### Calculated mean nearest-neighbour distance, formation energy and Fermi velocity for crystals of space group R-3m

Calculated with PBE in Quantum ESPRESSO: mean nearest-neighbour distance, formation energy and Fermi velocity for 12 crystals of space group R-3m.

| crystal | mean nearest-neighbour distance (Å) | formation energy (eV/atom) | mean Fermi velocity (×10⁵ m/s) |
|---|---|---|---|
| Ca2N | 2.429 | −0.77 | 4.6 |
| Zr2BC | 2.379 | −0.66 | 5.5 |
| NbVC2 | 2.154 | −0.52 | 4.7 |
| Al2AsP | 2.569 | −0.27 | 7.1 |
| Cd2AsI | 2.929 | −0.23 | 5.7 |
| Al2SbP | 2.636 | −0.14 | 8.6 |
| MgPb | 3.192 | −0.06 | 11.6 |
| PtRh | 2.752 | 0.00 | 4.1 |
| Cu3Ru | 2.573 | 0.15 | 4.3 |
| AlPb | 3.241 | 0.28 | 12.3 |
| WMo | 2.723 | 0.39 | 6.7 |
| NbW | 2.816 | 0.41 | 4.8 |

Crystals with a higher formation energy mostly have a larger mean nearest-neighbour distance, with some exceptions. Cu3Ru and Cd2AsI go against this: Cu3Ru has the higher formation energy (0.15 eV/atom against −0.23 eV/atom) but the smaller mean nearest-neighbour distance (2.573 Å against 2.929 Å). Likewise, WMo has a higher formation energy than MgPb (0.39 eV/atom vs. −0.06 eV/atom) but a smaller mean nearest-neighbour distance (2.723 Å vs. 3.192 Å). The formation energy of NbW, 0.41 eV/atom, is the highest in the table. That of Ca2N, −0.77 eV/atom, is the lowest.